Below are 14 crystals that contain oxygen with their elastic constant C44, bulk modulus and mean nearest-neighbour distance. The values were calculated with SevenNet-l3i5, using SevenNet 0.13.0.

| crystal | structure | C44 (GPa) | bulk modulus (GPa) | mean nearest-neighbour distance (Å) |
|---|---|---|---|---|
| TiPbTeO2 | P4/mmm | 3.1 | 95 | 2.380 |
| Ba2ZrNbO6 | P4/mmm | 62.4 | 153 | 2.256 |
| SrHf2PbO6 | Fm-3m | 72.2 | 164 | 2.247 |
| LaVSO2 | P4/mmm | 27.2 | 154 | 2.245 |
| Mg2ZrHfO6 | P4/mmm | 40.2 | 161 | 2.213 |
| Sr2NbGaO6 | P4/mmm | 79.3 | 153 | 2.129 |
| LuGaIn2O6 | R3 | 63.2 | 164 | 2.079 |
| CdFe5O8 | F-43m | 63.3 | 147 | 2.066 |
| La2LuAlO6 | R-3 | 51.8 | 159 | 2.059 |
| NbCu2BiO6 | R-3 | 46.9 | 122 | 1.955 |
| In2CdSiO6 | R-3 | 49.3 | 143 | 1.935 |
| Sr4Al6O13 | I-43m | 31.2 | 85 | 1.921 |
| Hf2SiSnO8 | I-4m2 | 46.7 | 196 | 1.856 |
| NbAlO4 | I4_1/a | 15.9 | 210 | 1.835 |

In this table the elastic constant C44 and the mean nearest-neighbour distance show no clear relation. Of the crystals in the table, Sr2NbGaO6 has the highest elastic constant C44, 79.3 GPa, and TiPbTeO2 the lowest elastic constant C44, 3.1 GPa.